Calculated mean nearest-neighbour distance and density of crystals that contain antimony

Consider the following 15 crystals that contain antimony. Their mean nearest-neighbour distance and density were calculated using UPET 0.3.1 at the PET-MAD-S 1.6+D3(BJ) level, and the results are given in the table. We should add that the mean atomic mass comes from the formula of each crystal rather than from the calculations.

| crystal | mean nearest-neighbour distance (Å) | mean atomic mass (u) | density (g/cm³) |
|---|---|---|---|
| Bi3SbTeSe3S2 (Cm) | 2.826 | 117.7 | 6.9 |
| BiSbTe2Se (Pm) | 2.913 | 133.0 | 6.9 |
| In2Sb2Te3Se3 (Cm) | 2.794 | 109.3 | 6.3 |
| ScBiSb2Te3Se3 (Pm) | 2.814 | 111.7 | 6.3 |
| BiSbS3 (R3m) | 2.729 | 85.4 | 5.7 |
| GaIn2SbAs2 (P3m1) | 2.567 | 95.2 | 5.6 |
| GaInSbAs (R3m) | 2.538 | 95.3 | 5.6 |
| GaIn3Sb3P (Amm2) | 2.599 | 101.3 | 5.5 |
| In3SbAsP (Cm) | 2.607 | 95.4 | 5.5 |
| SrSbSe2F (P4/nmm) | 2.586 | 77.3 | 5.4 |
| Sb4Se3S3 (Pm) | 2.575 | 82.0 | 5.2 |
| Sb4Se3S3 (Pmn2_1) | 2.564 | 82.0 | 5.2 |
| AlGa2Sb3 (Cm) | 2.647 | 88.6 | 5.1 |
| TaSbO5 (I4mm) | 1.894 | 54.7 | 5.0 |
| Al2SbP (P-4m2) | 2.468 | 51.7 | 3.5 |

Crystals with a higher mean atomic mass tend, on the whole, to have a larger mean nearest-neighbour distance as well. Compare GaInSbAs with SrSbSe2F: GaInSbAs has the higher mean atomic mass, 95.3 u as against 77.3 u, and yet its mean nearest-neighbour distance (2.538 Å) is smaller than that of SrSbSe2F (2.586 Å). The largest mean nearest-neighbour distance in the table belongs to BiSbTe2Se, at 2.913 Å, and the smallest to TaSbO5, at 1.894 Å.